We computed the volume per atom, minimum optical phonon frequency and lattice parameter c of 6 crystals of the NiAs type with CHGNet 0.3.0 in the chgnet package. The values are listed below.

| crystal | volume per atom (Å³) | min. optical phonon at Γ (cm⁻¹) | c (Å) |
|---|---|---|---|
| PbTe | 35.56 | 17.4 | 8.081 |
| RhSn | 19.57 | 65.5 | 5.691 |
| NiAs | 14.37 | 48.0 | 4.984 |
| IrSn | 20.01 | 31.5 | 5.589 |
| CoSn | 16.93 | 87.2 | 4.918 |
| NbS | 15.81 | −62.9 | 6.952 |

Among the crystals in the table, CoSn has the highest minimum optical phonon frequency (87.2 cm⁻¹) and NbS has the lowest minimum optical phonon frequency (−62.9 cm⁻¹). In most cases, a higher minimum optical phonon frequency goes together with a smaller lattice parameter c.

The trend does not hold for PbTe and NbS. Although PbTe has the higher minimum optical phonon frequency of the two (17.4 cm⁻¹ against −62.9 cm⁻¹), its lattice parameter c is larger than that of NbS (8.081 Å against 6.952 Å). Consider CoSn 87.2 cm⁻¹, RhSn 65.5 cm⁻¹, IrSn 31.5 cm⁻¹. Here one element is exchanged for the one below it in the same group, and each exchange lowers the minimum optical phonon frequency.

When reading the phonon frequencies, treat any negative value as an imaginary frequency. A structure that shows one is not stable in this form.